Mean nearest-neighbour distance and work function of films with (0001) faces

So we have 15 films with (0001) faces. For each, the table shows the mean nearest-neighbour distance and work function, calculated with PBE. The code was GPAW 26.7.0.

| crystal | crystal structure | film | mean nearest-neighbour distance (Å) | work function (eV) |
|---|---|---|---|---|
| Na(0001) | – | 8 Å, Na at the surface | 3.6076 | 2.7 |
| Mg3Au(0001) | P6_3/mmc | 4.3 Å | 2.7685 | 2.9 |
| Li(0001) | hcp | 5.1 Å | 2.9194 | 3.4 |
| Cd(0001) | hcp | 10.6 Å | 3.0200 | 3.8 |
| In3Cu2(0001) | – | 14 Å, Cu at the surface | 2.8157 | 4.1 |
| Al3Pt2(0001) | P-3m1 | 10.5 Å | 2.5614 | 4.1 |
| Al(0001) | P6_3/mmc | 16.5 Å | 2.8423 | 4.1 |
| Zr(0001) | hcp | 15.5 Å | 3.0970 | 4.2 |
| Ti(0001) | hcp | 13.8 Å | 2.7931 | 4.4 |
| Al3Ni2(0001) | – | 12 Å, Ni at the surface | 2.4787 | 4.6 |
| Cu(0001) | hcp | 14.9 Å | 2.5655 | 4.8 |
| Ni(0001) | hcp | 4.1 Å | 2.4456 | 5.0 |
| TeS(0001) | – | 8 Å, S at the surface | 2.3350 | 5.3 |
| Sn3N4(0001) | P6_3/m | 8.7 Å | 2.0258 | 5.7 |
| Sn3F(0001) | – | 12 Å, H-capped, F at the surface | 2.4011 | 6.9 |

The mean nearest-neighbour distance and the work function mostly pull in opposite directions. The crystals with the larger mean nearest-neighbour distance tend to have the smaller work function. Here's an exception. The mean nearest-neighbour distance of Zr(0001), 3.0970 Å, is larger than the 2.7685 Å of Mg3Au(0001). Even so, the work function of Zr(0001) is larger: 4.2 eV, where Mg3Au(0001) has 2.9 eV.

The work function runs from 2.7 eV for Na(0001) up to 6.9 eV for Sn3F(0001). Compare Ni(0001) and Sn3F(0001). The mean nearest-neighbour distance is almost the same, 2.4456 Å and 2.4011 Å. The work function isn't: 5.0 eV against 6.9 eV.